### Point defects in crystals that contain silicon: calculated maximum gap near the Fermi level, maximum shift of a host atom, outward shift of the neighbours and defect formation energy

Listed below are maximum gap near the Fermi level, maximum shift of a host atom, outward shift of the neighbours and defect formation energy for 11 point defects in crystals that contain silicon. None of the values is measured, since all come from PBE calculations in GPAW.

\begin{tabular}{lrrrrrr}
\hline
crystal & crystal structure & defect & max. gap near the Fermi level (eV) & max. shift of a host atom (Å) & mean outward shift of neighbours (Å) & defect formation energy (eV) \\
\hline
Mg2SiGeN4 & Pc & Ge-on-Si antisite, cell of 32 atoms & 3.2 & 0.11 & 0.10 & 2.4 \\
SiC & P6\_3mc & C-on-Si antisite (site 2 of 2), −0.75\% biaxial strain in the (0001) plane, cell of 32 atoms & 1.5 & 0.21 & -0.19 & 3.1 \\
Si5SnC6 & P3m1 & Sn-on-Si antisite (site 4 of 5), cell of 48 atoms & 0.9 & 0.21 & 0.18 & 2.6 \\
ZrSi5C6 & R3 & C vacancy (site 4 of 4), cell of 23 atoms & 0.7 & 0.28 & 0.21 & 3.7 \\
Si5Ge3C2 & C2 & Ge-on-Si antisite (site 2 of 3), cell of 30 atoms & 0.6 & 0.04 & 0.04 & 0.1 \\
Si2SnC3 & Cm & C-on-Si antisite (site 3 of 4), cell of 24 atoms & 0.5 & 0.37 & -0.10 & 4.9 \\
Si2Ge & C2/m & Ge-on-Si antisite (site 4 of 4), cell of 24 atoms & 0.5 & 0.04 & 0.04 & 0.1 \\
Si3Ge2 & R3m & Si-on-Ge antisite (next to 4 Ge), cell of 40 atoms & 0.5 & 0.05 & -0.04 & 0.1 \\
Si7Ge & Cm & Si-on-Ge antisite, cell of 32 atoms & 0.4 & 0.05 & -0.04 & 0.1 \\
SiGe & Pmma & Ge-on-Si antisite, cell of 32 atoms & 0.3 & 0.04 & 0.04 & 0.0 \\
Si3Ge5 & P3m1 & Ge-on-Si antisite (site 1 of 3), cell of 32 atoms & 0.2 & 0.05 & 0.04 & 0.1 \\
\hline
\end{tabular}

Within this table, the maximum gap near the Fermi level and the outward shift of the neighbours show no evident correlation. The C vacancy in ZrSi5C6 shows the largest outward shift of the neighbours in the table, with 0.21 Å. The C-on-Si antisite in SiC lies at the other end, with -0.19 Å.

The defects are neutral. Their energies refer to atoms exchanged with the pure elements.